This table collects calculated ionisation energy, band gap and electron affinity for 13 films with (001) faces, obtained with TPSS in VASP. A prior relaxation with PBE provided the crystal structures for these calculations.

| crystal | crystal structure | film | ionisation energy (eV) | band gap (eV) | electron affinity (eV) |
|---|---|---|---|---|---|
| MgF2(001) | rutile | 10.8 Å | 7.897 | 6.3 | 1.6 |
| LaNbO4(001) | I4_1/a | 11.7 Å | 6.910 | 4.0 | 2.9 |
| Zr3Ti3S4O8(001) | – | 8 Å, S at the surface | 6.893 | 1.5 | 5.4 |
| TaAlO4(001) | C2/m | 18.6 Å | 6.858 | 3.8 | 3.0 |
| Zr3Ti3Se4O8(001) | – | 8 Å, Se at the surface | 6.258 | 1.1 | 5.2 |
| ZrTiO4(001) | – | 8 Å, O at the surface | 6.179 | 2.6 | 3.6 |
| MgTi2O5(001) | Cmcm | 10.1 Å | 6.120 | 2.3 | 3.8 |
| SnS2(001) | Fd-3m | 13.2 Å | 6.037 | 1.0 | 5.1 |
| KF(001) | rock salt | 13.5 Å | 5.987 | 5.4 | 0.6 |
| ZrO2(001) | I4_1/amd | 16.2 Å | 5.903 | 3.2 | 2.7 |
| TiO2(001) | rutile | 7.4 Å | 5.649 | 1.6 | 4.0 |
| ScAlN2(001) | – | 9 Å, Al at the surface | 5.362 | 0.6 | 4.8 |
| ScInN2(001) | – | 9 Å, In at the surface | 3.869 | 0.4 | 3.5 |

The electron affinity generally runs against the band gap: a larger band gap mostly comes with a smaller electron affinity. Compare Zr3Ti3S4O8(001) and ScInN2(001): the band gap is 1.5 eV for Zr3Ti3S4O8(001) and 0.4 eV for ScInN2(001), yet the electron affinity of Zr3Ti3S4O8(001), 5.4 eV, is larger than that of ScInN2(001), 3.5 eV.